**Calculated distance to the site's neighbours and change in volume per atom of point defects in crystals that contain oxygen**

I ran PET-MAD-S 1.6+D3(BJ) calculations in UPET 0.3.1 for 10 point defects in crystals that contain oxygen, and the table gives the resulting distance to the site's neighbours and change in volume per atom.

| crystal | crystal structure | defect | mean distance to neighbours (Å) | change in volume (%) |
|---|---|---|---|---|
| SnSiO4 | Cmmm | 12.5% F, +1% biaxial strain in the (001) plane | 1.966 | 3.424 |
| Ba2HfPbO6 | Fm-3m | Ta-doped, cell of 40 atoms | 2.018 | -1.518 |
| In2O3 | Pbcn | 6.25% Ga | 2.053 | -1.578 |
| CdO | wurtzite | In-doped, −1% biaxial strain in the (0001) plane, cell of 36 atoms | 2.071 | -0.220 |
| AlAgO2 | P6_3/mmc | As-doped, cell of 32 atoms | 2.070 | 3.621 |
| MgZnO2 | Cm | 11.1% La, −2% biaxial strain in the (10-10) plane | 2.252 | 2.462 |
| Mg2ZnO3 | P3m1 | 25% Al | 1.892 | -0.302 |
| Ca3SiO | Imma | 16.7% In | 2.629 | 0.228 |
| Ta2O5 | Pmmn | 25% Sb | 1.976 | -0.361 |
| GaInO3 | P6_3/mmc | Ge-doped, cell of 30 atoms | 1.849 | -0.136 |

Comparing the change in volume per atom with the distance to the site's neighbours across the table, no consistent relation emerges.